Listed below are 20 films with (100) faces with their ionisation energy, electron affinity and minimum direct gap, all calculated with TPSS in VASP. Geometries come from an earlier relaxation with PBEsol.

```
crystal          crystal structure    film  ionisation energy (eV)  electron affinity (eV)  minimum direct gap (eV)
Sc2AlN3(100)                Cmc2_1  16.0 Å                     2.6                   1.561                     1.03
HfTiO4(100)                 Pmn2_1   7.8 Å                     7.4                   3.341                     4.06
ZnCl2(100)                  Pna2_1   6.4 Å                     7.5                   2.730                     4.76
ZrTiO4(100)                   Pmma   7.8 Å                     6.7                   4.154                     3.01
Ga2InN3(100)                Cmc2_1  14.9 Å                     6.0                   4.812                     1.20
SnSiO4(100)                 Pmn2_1   8.9 Å                     6.4                   5.678                     0.71
GaInO3(100)                   C2/m  12.7 Å                     6.7                   4.686                     2.05
Ag2Se(100)              P2_12_12_1   4.5 Å                     5.5                   4.060                     1.40
Al2BSbAs2(100)                Imm2   7.8 Å                     5.3                   4.496                     0.77
BaSrZr2O6(100)               I-42m  11.6 Å                     5.8                   2.136                     3.78
In2Te5(100)                   I4/m  12.0 Å                     5.4                   4.323                     1.16
AlPO4(100)                     I-4  10.1 Å                     8.4                   4.163                     4.28
Sr2Li2TeC(100)              Pmn2_1   8.2 Å                     2.3                   1.998                     0.36
Al2GaAs3(100)                I-4m2   4.0 Å                     5.5                   3.650                     1.90
GeSnO4(100)                   Cmmm  12.9 Å                     8.0                   7.099                     0.97
SiGeO4(100)                   P2_1   4.4 Å                     8.4                   4.104                     4.41
Ga3In2As4P(100)              I-4m2   6.1 Å                     4.9                   4.657                     0.88
HgCdTe2(100)                Pmn2_1   9.2 Å                     5.2                   3.863                     1.37
ZrO2(100)                 P4_2/nmc   3.6 Å                     6.1                   2.367                     3.84
ZnCd2SeS2(100)               I-4m2   4.1 Å                     5.6                   3.449                     2.16
```

- In general, a larger minimum direct gap goes with a higher ionisation energy in this table.
- Consider BaSrZr2O6(100) and GeSnO4(100). Although the minimum direct gap of BaSrZr2O6(100) is larger (3.78 eV against 0.97 eV), its ionisation energy is lower: 5.8 eV against 8.0 eV.
- At 4.76 eV, the minimum direct gap of ZnCl2(100) is the largest listed. Sr2Li2TeC(100) sits at the other end with 0.36 eV.